A table of films with (100) faces with surface energy and density of states near the Fermi level

We ran PBE in PySCF on 9 films with (100) faces. What came out is the surface energy and density of states near the Fermi level you see in the table.

```json
[
  {"crystal": "PtSi(100)", "crystal structure": "Pnma", "film": "11.3 Å", "surface energy (J/m²)": 1.6, "DOS within 0.2 eV of the Fermi level (states/eV per atom)": 0.29},
  {"crystal": "LaAu2Si2(100)", "crystal structure": "I4/mmm", "film": "6.6 Å", "surface energy (J/m²)": 1.1, "DOS within 0.2 eV of the Fermi level (states/eV per atom)": 0.52},
  {"crystal": "Sn(100)", "crystal structure": "I4_1/amd", "film": "14.8 Å", "surface energy (J/m²)": 0.4, "DOS within 0.2 eV of the Fermi level (states/eV per atom)": 0.53},
  {"crystal": "WMo(100)", "crystal structure": "Cmmm", "film": "7.9 Å", "surface energy (J/m²)": 3.7, "DOS within 0.2 eV of the Fermi level (states/eV per atom)": 1.31},
  {"crystal": "AlCu3(100)", "crystal structure": "Pmmn", "film": "4.2 Å", "surface energy (J/m²)": 1.2, "DOS within 0.2 eV of the Fermi level (states/eV per atom)": 0.46},
  {"crystal": "AgTe2Se(100)", "crystal structure": "I4/mmm", "film": "11.7 Å", "surface energy (J/m²)": 0.3, "DOS within 0.2 eV of the Fermi level (states/eV per atom)": 0.55},
  {"crystal": "Ag(100)", "crystal structure": "C2/m", "film": "7.3 Å", "surface energy (J/m²)": 0.9, "DOS within 0.2 eV of the Fermi level (states/eV per atom)": 0.32},
  {"crystal": "AlIn2SbP2(100)", "crystal structure": "I4mm", "film": "7.4 Å", "surface energy (J/m²)": 0.3, "DOS within 0.2 eV of the Fermi level (states/eV per atom)": 0.33},
  {"crystal": "WP(100)", "crystal structure": "Pnma", "film": "11.5 Å", "surface energy (J/m²)": 2.3, "DOS within 0.2 eV of the Fermi level (states/eV per atom)": 0.48}
]
```

Sort by the density of states near the Fermi level and look at the surface energy. It jumps around. No clear relation.